**How point defects in crystals that contain antimony compare in substitution energy and distance to the site's neighbours**

Here are 14 point defects in crystals that contain antimony, each with its substitution energy and distance to the site's neighbours. The numbers come from calculations with PBEsol, run in VASP.

| crystal | crystal structure | defect | substitution energy (eV) | mean distance to neighbours (Å) |
|---|---|---|---|---|
| In3Sb2As | P-3m1 | Ge-doped, cell of 24 atoms | 0.54 | 2.854 |
| AlGaSbP | R3m | S-doped, cell of 28 atoms | 0.37 | 2.511 |
| Ga2InBi2Sb | P3m1 | Pb-doped, cell of 24 atoms | 0.56 | 2.996 |
| BSb | zinc blende | Zn-doped, cell of 54 atoms | 0.71 | 2.442 |
| InSb | zinc blende | Mg-doped, cell of 32 atoms | 0.00 | 2.787 |
| Al2In4Sb3As3 | P3m1 | Sn-doped, cell of 36 atoms | 0.92 | 2.672 |
| Al2GaInSb4 | Cm | Mg-doped, cell of 32 atoms | 0.09 | 2.763 |
| Na2Mg2SbAs | Pmma | Te-doped, cell of 24 atoms | 0.10 | 3.187 |
| LiLaSb2 | P4/nmm | Ca-doped, cell of 32 atoms | 1.23 | 3.390 |
| OsSb2 | Pnnm | Ta-doped, cell of 24 atoms | 1.02 | 2.732 |
| Ga4InSb5 | Cm | Al-doped, cell of 30 atoms | 0.03 | 2.671 |
| AlSb | zinc blende | P-doped, cell of 32 atoms | -0.61 | 2.427 |
| Sb | R-3m | Bi-doped, cell of 32 atoms | 0.04 | 3.154 |
| CoSbS | Pmn2_1 | Bi-doped, cell of 24 atoms | 0.61 | 2.555 |

The distance to the site's neighbours and the substitution energy do not follow each other in any obvious way. Among the crystals, 4 contain aluminium. Their mean distance to the site's neighbours is 2.593 Å, compared with 2.877 Å for the others.

No defect here is charged. Atoms added or removed are exchanged with the pure elements.